# Table of crystals of space group C222_1 with their density, volume per atom and formation energy

The following table collects calculated density, volume per atom and formation energy for 8 crystals of space group C222_1. We obtain them with MACE-MPA-0 in MACE 0.3.16.

| crystal | density (g/cm³) | volume per atom (Å³) | formation energy (eV/atom) |
|---|---|---|---|
| Lu3TaO7 | 9.608 | 12.850 | -3.6316 |
| Ti2SiGe3 | 6.087 | 15.538 | -0.4466 |
| NaLiAl2Se4 | 3.193 | 25.990 | -1.0392 |
| Ga2InAs3 | 5.157 | 25.708 | -0.2999 |
| Na2HgSiO4 | 4.654 | 15.103 | -1.9431 |
| Na2CdSiO4 | 3.513 | 14.799 | -2.1599 |
| GaIn2As3 | 5.238 | 27.692 | -0.2699 |
| Na2ZnSiO4 | 3.166 | 13.338 | -2.2721 |

Of all entries, GaIn2As3 has the highest formation energy, at -0.2699 eV/atom, and Lu3TaO7 the lowest formation energy, at -3.6316 eV/atom. Crystals with a larger volume per atom mostly have a higher formation energy as well. NaLiAl2Se4 runs against this tendency: its volume per atom is larger than that of Ti2SiGe3 (25.990 Å³ against 15.538 Å³), yet its formation energy is lower (-1.0392 eV/atom against -0.4466 eV/atom). The formation energy grows steadily as we replace one element by the next one down its group: Na2ZnSiO4 -2.2721 eV/atom, Na2CdSiO4 -2.1599 eV/atom, Na2HgSiO4 -1.9431 eV/atom.